The data set covers 16 films with (10-10) faces. For each of them it gives the band gap and ionisation energy, calculated with r2SCAN using VASP 6.6.1.

\begin{tabular}{lrrrr}
\hline
crystal & crystal structure & film & band gap (eV) & ionisation energy (eV) \\
\hline
SiGe(10-10) & P6\_3mc & 13.6 Å, H-capped & 0.8 & 4.466 \\
SiSn(10-10) & P-3m1 & 11.0 Å, H-capped & 0.9 & 4.603 \\
AlN(10-10) & P6\_3/mmc & 17.2 Å & 2.3 & 4.705 \\
InSb(10-10) & wurtzite & 4.0 Å & 1.4 & 5.032 \\
GaSb(10-10) & wurtzite & 3.7 Å & 1.5 & 5.145 \\
MgZnSe2(10-10) & R-3m & 7.7 Å & 0.8 & 5.263 \\
GaP(10-10) & wurtzite & 6.6 Å & 1.8 & 5.539 \\
ZnTe(10-10) & P6\_3mc & 3.7 Å & 2.4 & 5.668 \\
CdSe(10-10) & wurtzite & 3.7 Å & 2.1 & 5.830 \\
MgTe(10-10) & NiAs type & 7.2 Å & 2.0 & 5.904 \\
Al5GaN6(10-10) & P31m & 14.1 Å & 3.5 & 6.017 \\
Mg3Zn2CdO6(10-10) & P31m & 5.0 Å & 2.5 & 6.096 \\
MgS(10-10) & wurtzite & 10.5 Å & 3.9 & 6.599 \\
SiO2(10-10) & R32 & 4.6 Å & 4.4 & 7.398 \\
ThNa2F6(10-10) & P-62m & 15.6 Å & 7.2 & 8.270 \\
Li2SnF6(10-10) & P-31m & 8.7 Å & 6.5 & 9.346 \\
\hline
\end{tabular}

As a tendency, ionisation energy and band gap rise together. Entries with a higher ionisation energy generally show a larger band gap. Against this tendency, MgZnSe2(10-10) has a higher ionisation energy than AlN(10-10) (5.263 eV against 4.705 eV) but a smaller band gap (0.8 eV against 2.3 eV).